Elastic constant C13, elastic constant C44 and volume per atom for a set of crystals of two elements

The elastic constant C13, elastic constant C44 and volume per atom listed here for 10 crystals of two elements are calculated values. We obtained them with PET-OMat-S in UPET.

| crystal | C13 (GPa) | C44 (GPa) | volume per atom (Å³) |
|---|---|---|---|
| TaRe2 (I4/mmm) | 204.81 | 145 | 16.0 |
| WC (WC type) | 174.77 | 252 | 10.6 |
| CoNi3 (P4/mmm) | 159.76 | 133 | 10.9 |
| NbSi2 (I4/mmm) | 85.63 | 147 | 14.9 |
| AlRh (P3m1) | 80.55 | 35 | 14.4 |
| YSi2 (P6/mmm) | 56.58 | 41 | 19.1 |
| AuSn (NiAs type) | 50.04 | 20 | 23.9 |
| Sc4Te (P-42_1c) | 32.41 | 29 | 25.0 |
| Ge7Sn5 (P3) | 21.24 | 26 | 29.0 |
| CeY (R-3m) | 16.80 | 21 | 30.9 |

The elastic constant C13 and the volume per atom mostly move in opposite directions: a higher elastic constant C13 usually comes with a smaller volume per atom. TaRe2 and CoNi3 go against this tendency. TaRe2 has the higher elastic constant C13 of the two (204.81 GPa against 159.76 GPa), yet its volume per atom (16.0 Å³) is larger than that of CoNi3 (10.9 Å³). CeY has the largest volume per atom in the table, at 30.9 Å³. The smallest volume per atom belongs to WC, at 10.6 Å³.